## Calculated elastic constant C12 and electronic permittivity for crystals of space group P-4m2 that contain nitrogen

Using VASP 6.6.1 with PBEsol, we obtained the elastic constant C12 and electronic permittivity of 18 crystals of space group P-4m2 that contain nitrogen, listed in the table below.

```
crystal,C12 (GPa),electronic relative permittivity
KMgScN2,60.19,4.7
AlBN2,42.66,4.9
GaAl3N4,48.07,4.9
KYMgN2,62.28,4.9
GaAlN2,51.50,5.2
GaBN2,60.91,5.5
ScAl2Ga3N6,56.29,5.7
Al2Ga3InN6,56.94,5.9
ScAlGa2N4,59.27,6.0
ScAlN2,65.91,6.0
ZrHfN2F2,236.98,6.4
YAlN2,68.23,6.4
Sc2AlInN4,83.11,6.5
YScN2,82.85,6.9
ScInN2,76.11,6.9
YGaN2,67.52,7.2
YInN2,69.81,7.3
NaTiCuN2,103.25,7.7
```

The table shows a tendency for the electronic permittivity to rise along with the elastic constant C12. Compare ZrHfN2F2 and YInN2: the elastic constant C12 is 236.98 GPa for ZrHfN2F2 and 69.81 GPa for YInN2, while the electronic permittivity is 6.4 and 7.3. Against the tendency, the electronic permittivity of ZrHfN2F2 is lower. No crystal in the table exceeds the elastic constant C12 of ZrHfN2F2, and none falls below that of AlBN2. Along YAlN2 68.23 GPa, YGaN2 67.52 GPa, YInN2 69.81 GPa, where a single element moves down its group, the elastic constant C12 shows no steady trend.